Each row of the table corresponds to one of 16 films that contain indium and gives its work function, band gap and surface energy. The values were calculated with PBE using GPAW 26.7.0.

```
crystal	crystal structure	film	work function (eV)	band gap (eV)	surface energy (J/m²)
Al5In(010)	C2/m	9.1 Å	4.0	0.00	0.91
CaAl2InAs(11-20)	P3m1	8.8 Å	3.4	0.00	0.46
In2Ni(101)	I4/mcm	10.5 Å	4.2	0.00	0.67
AlIn4P5(100)	I-4	4.6 Å	4.3	0.00	0.92
GaIn5Pt3(100)	I-4m2	9.1 Å	4.3	0.00	0.78
InAgSn(010)	Cm	10.6 Å	4.1	0.00	0.44
GaIn2Sb2As(010)	Imm2	13.5 Å	4.5	0.00	0.38
Mg5In(10-10)	P-62m	9.6 Å	3.5	0.00	0.70
In8CuAu(010)	C222	11.9 Å	3.9	0.00	0.38
InAs(010)	rock salt	12.3 Å	4.7	0.00	0.47
LuInCu2(110)	Heusler	4.6 Å	3.7	0.00	1.18
InBi(110)	zinc blende	19.4 Å	4.1	0.00	0.26
InAuPdPt(110)	Pmm2	7.1 Å	4.8	0.00	0.85
InAlN2(10-10)	R-3m	4.5 Å	4.5	0.00	1.74
NaIn(110)	CsCl type	8.0 Å	3.2	0.00	0.36
TiInAs2(11-20)	P3m1	4.2 Å	4.8	0.00	0.37
```

No clear trend connects the work function with the surface energy here.